Work function, band gap and surface energy computed for films that contain barium

GPAW 26.7.0 was used to calculate work function, band gap and surface energy at the PBEsol level for 18 films that contain barium, and the table reports the values obtained.

```
crystal            crystal structure    film  work function (eV)  band gap (eV)  surface energy (J/m²)
BaScGa8(010)                    C2/m   6.9 Å                 3.9           0.00                  0.669
Ba2Bi(100)                    I4/mmm   5.2 Å                 2.0           0.00                  0.352
BaPd2As2(100)                 I4/mmm   6.7 Å                 3.7           0.00                  0.833
BaNi2As2(100)                 I4/mmm  12.2 Å                 3.7           0.00                  0.836
BaMg2Pb2(100)                 P4/nmm   7.4 Å                 3.6           0.00                  0.662
Ba3Al2Si2(010)                  Immm  10.0 Å                 2.7           0.00                  0.749
BaGe2(110)                  I4_1/amd   5.0 Å                 2.8           0.00                  0.544
BaGa4Sn(11-20)                  P3m1   9.5 Å                 3.3           0.00                  0.617
Ba2AuPtAs2(11-20)              P-6m2   4.4 Å                 3.3           0.00                  0.709
Ba2Ag2CS(11-20)                P-6m2   6.4 Å                 3.1           0.00                  0.589
Ba2Ni5Ge4(100)                  C2/m  16.2 Å                 3.0           0.00                  1.079
BaSrRuO4(100)                   I4mm   5.8 Å                 3.2           0.00                  1.154
BaCu2As2(100)                 I4/mmm   6.3 Å                 3.9           0.00                  0.889
Ba2SiGe(010)                    Amm2   7.5 Å                 3.1           0.00                  0.864
BaCo2Ge2(100)                 I4/mmm   5.9 Å                 3.4           0.00                  1.234
BaSrAlGa3(11-20)                P3m1   4.4 Å                 3.0           0.00                  0.848
BaAu2Sn2(100)                 P4/nmm   7.1 Å                 3.8           0.00                  0.767
BaPtSb(11-20)                  P-6m2  11.3 Å                 3.6           0.00                  0.817
```

In this set of crystals, surface energy shows no clear dependence on work function. The largest value of surface energy is found for BaCo2Ge2(100), the smallest for Ba2Bi(100). The two values are 1.234 J/m² and 0.352 J/m².